Using PET-OMat-S as implemented in UPET, the Poisson's ratio and volume per atom were calculated for 9 crystals that contain zinc. The results are shown below.

```
crystal     structure  Poisson's ratio  volume per atom (Å³)
Ba4MgZnAs4       I222            0.287                32.078
ZnIn2S4          Ama2            0.257                25.035
MgZn3Se4        P-4m2            0.303                24.436
ZnPbSeS        P4/mmm            0.287                23.821
Zn3Hg2S5          R3m            0.322                22.749
Zn5TeSeS3        Imm2            0.293                22.601
Zn2SeS           P3m1            0.295                21.901
V2Zn5Pt          C222            0.338                14.503
ZnO          P4_2/mnm            0.367                12.983
```

The highest Poisson's ratio in the table is that of ZnO, at 0.367. At the other end stands ZnIn2S4, with 0.257. On the whole, the volume per atom decreases as the Poisson's ratio increases. Not every pair follows this. Although MgZn3Se4 has a higher Poisson's ratio than Zn5TeSeS3 (0.303 against 0.293), its volume per atom is larger (24.436 Å³ against 22.601 Å³). The 5 crystals that contain sulfur have a mean Poisson's ratio of 0.291. The others have a mean of 0.324.